Calculated electronic permittivity and band gap of crystals that contain oxygen

Listed in this table are 7 crystals that contain oxygen, together with their electronic permittivity and band gap. All values were calculated with PBE using VASP.

| crystal | structure | electronic relative permittivity | band gap (eV) |
|---|---|---|---|
| K2CO3 | P6_3/mmc | 2.260 | 3.3 |
| Na2CO3 | C2/m | 2.325 | 3.9 |
| LaAgO2 | P6_3/mmc | 4.721 | 2.9 |
| NaTaO3 | Pnma | 5.283 | 2.6 |
| BaTiSnPbO6 | F-43m | 6.242 | 2.7 |
| ZrTiO4 | P-42_1m | 6.320 | 2.3 |
| NaLiTa2O4 | P-3m1 | 7.552 | 1.6 |

- A tendency is apparent: the electronic permittivity is mostly lower in those crystals where the band gap is larger.
- An exception is found in Na2CO3 and K2CO3. The band gap of Na2CO3 is larger (3.9 eV against 3.3 eV), but its electronic permittivity, at 2.325, is higher than that of K2CO3, at 2.260.
- The largest band gap in the table belongs to Na2CO3 (3.9 eV). The smallest is that of NaLiTa2O4 (1.6 eV).

Measured band gaps are usually larger than those obtained with PBE.